Calculations with PET-OMAD-S in UPET 0.3.1 give the Poisson's ratio and Debye temperature of 10 crystals that contain zirconium, collected in the table below.

| crystal | structure | Poisson's ratio | elastic Debye temperature (K) |
|---|---|---|---|
| ZrSi5C6 | R3 | 0.25 | 829.91 |
| ZrTiCN | P4/mmm | 0.22 | 749.66 |
| Zr3HfWC5 | R3m | 0.22 | 598.57 |
| Zr3HfSi4 | Pm | 0.23 | 463.59 |
| Zr3AlN | Cmcm | 0.25 | 451.26 |
| Zr3Si3N8 | P31c | 0.39 | 426.16 |
| ZrTaGe2 | Pmmm | 0.33 | 304.55 |
| ZrSi2Ge2C | Cm | 0.38 | 302.82 |
| ZrPtGe | half-Heusler | 0.33 | 296.87 |
| ZrTaV4 | Cm | 0.43 | 219.95 |

Where the Poisson's ratio is higher, the Debye temperature is mostly lower. Zr3Si3N8 and ZrPtGe go against this tendency. Zr3Si3N8 has the higher Poisson's ratio (0.39 against 0.33), yet its Debye temperature is higher than that of ZrPtGe: 426.16 K compared with 296.87 K.